For 6 crystals of four elements, effective electron mass, effective hole mass and band gap were calculated with TM, using VASP 6.6.1. All geometries come from an earlier relaxation with HSE06.

```
crystal     structure  electron mass (mₑ)  hole mass (mₑ)  band gap (eV)
B8SbAsP6         Amm2               0.302           0.279          0.983
ZnAlSbTe          R3m               0.133           0.213          1.369
Mg2ZnCdSe4      I-42m               0.158           0.389          1.877
GaBiTeO6         P312               0.470           0.604          2.577
SrAlGaS4       P4/nbm               0.406           0.926          2.853
ScZrTaO6       P4_2nm               1.395           2.052          3.422
```

ScZrTaO6 has the largest effective electron mass in the table, 1.395 mₑ, and ZnAlSbTe the smallest, 0.133 mₑ. A larger effective hole mass is mostly found in crystals whose effective electron mass is larger. An exception: B8SbAsP6 has a larger effective electron mass than Mg2ZnCdSe4 (0.302 mₑ against 0.158 mₑ), while its effective hole mass is smaller (0.279 mₑ against 0.389 mₑ).

These calculations do not show whether all of these crystals can be made. Some exist only on paper.